Zinc-doped crystals and their change in volume per atom and substitution energy

The table lists the change in volume per atom and substitution energy of 13 zinc-doped crystals, calculated with PET-OMAD-S+D3(BJ) in UPET 0.3.1.

| crystal | crystal structure | defect | change in volume (%) | substitution energy (eV) |
|---|---|---|---|---|
| Sc2CdO4 | R3m | Zn-doped, cell of 28 atoms | -2.7 | -0.74 |
| InAgS2 | I-42d | Zn-doped, cell of 32 atoms | -1.9 | 0.16 |
| CdMoTeO6 | P-42_1m | Zn-doped, cell of 36 atoms | -1.7 | -0.45 |
| BiSbTe2Se | R3m | Zn-doped, cell of 35 atoms | -1.6 | 0.05 |
| GaIn3AsP3 | Cm | Zn-doped, cell of 32 atoms | -1.6 | 0.35 |
| GaS | R-3m | Zn-doped, +2.4% biaxial strain in the (0001) plane, cell of 28 atoms | -0.7 | 0.36 |
| GaIn2AsP2 | P3m1 | Zn-doped, cell of 24 atoms | -0.3 | 0.72 |
| Al5GaSb6 | P3m1 | Zn-doped, cell of 36 atoms | -0.3 | 0.55 |
| AlInAsP | P3m1 | Zn-doped, cell of 36 atoms | -0.2 | 1.03 |
| Al4InAs2P3 | Imm2 | Zn-doped, cell of 30 atoms | -0.2 | 1.14 |
| AlP | zinc blende | Zn-doped, cell of 32 atoms | -0.2 | 1.31 |
| InCuSe2 | I-42d | Zn-doped, cell of 40 atoms | 0.8 | -0.46 |
| Al3BAs4 | Amm2 | Zn-doped, cell of 32 atoms | 2.3 | -1.35 |

The data give no clear sign that the change in volume per atom depends on the substitution energy.

We consider neutral defects only. Their energies are computed for atoms exchanged with the pure elements.